Calculated Debye temperature and c-axis product of resistivity and mean free path for crystals of four elements

The table lists Debye temperature and c-axis product of resistivity and mean free path for 6 crystals of four elements, calculated with PBEsol in the unnamed plane-wave code.

| crystal | elastic Debye temperature (K) | c-axis product of resistivity and mean free path (×10⁻¹⁶ Ω m²) |
|---|---|---|
| TiAlNiRh (P4mm) | 412.75 | 6.757 |
| WMoSiGe (P3m1) | 436.79 | 13.659 |
| HfVWC2 (R3m) | 515.67 | 15.531 |
| TaNbMoP3 (P3m1) | 530.81 | 21.731 |
| WMoSiC (P3m1) | 569.69 | 11.201 |
| Nb2WCN2 (P3m1) | 703.08 | 91.593 |

Nb2WCN2 has the highest Debye temperature (703.08 K), TiAlNiRh the lowest (412.75 K). Where the c-axis product of resistivity and mean free path is larger, the Debye temperature is higher in most cases. The comparison between HfVWC2 and WMoSiC breaks the pattern. The c-axis product of resistivity and mean free path is 15.531 ×10⁻¹⁶ Ω m² for HfVWC2 and 11.201 ×10⁻¹⁶ Ω m² for WMoSiC, but the Debye temperature of HfVWC2, 515.67 K, is lower than the 569.69 K found for WMoSiC. These calculations do not show whether all of these crystals can be made, and some exist only on paper.